# Change in volume per atom, distance to the site's neighbours and maximum atomic spin moment in a set of zinc-doped crystals

This section reports calculated change in volume per atom, distance to the site's neighbours and maximum atomic spin moment for 9 zinc-doped crystals. All values come from r2SCAN calculations carried out in VASP.

| crystal | crystal structure | defect | change in volume (%) | mean distance to neighbours (Å) | max. spin moment of an atom (μB) |
|---|---|---|---|---|---|
| ScAlInN3 | P3m1 | Zn-doped, cell of 24 atoms | 1.36 | 2.213 | 0.14 |
| AlCuO2 | P6_3/mmc | Zn-doped, cell of 32 atoms | 0.80 | 1.971 | 0.19 |
| FePd3 | Cu3Au type | Zn-doped, cell of 32 atoms | 0.08 | 2.751 | 3.50 |
| LiVPO5 | Pnma | Zn-doped, cell of 32 atoms | 0.70 | 2.098 | 1.30 |
| AlBN2 | R3m | Zn-doped, cell of 28 atoms | 0.63 | 1.916 | 0.14 |
| YAlO3 | R32 | Zn-doped, cell of 40 atoms | 1.67 | 2.202 | 0.10 |
| NiCO3 | R-3c | Zn-doped, cell of 40 atoms | 0.71 | 2.096 | 1.69 |
| KGaF4 | I-4m2 | Zn-doped, cell of 30 atoms | 0.83 | 1.827 | 0.25 |
| AlN | zinc blende | Zn-doped, cell of 54 atoms | 0.58 | 2.005 | 0.12 |

At 2.751 Å, the distance to the site's neighbours of Zn-doped FePd3 exceeds that of every other entry, and at 1.827 Å, the distance to the site's neighbours of Zn-doped KGaF4 is below all the rest. Within this set, knowing the distance to the site's neighbours of a crystal says little about its maximum atomic spin moment.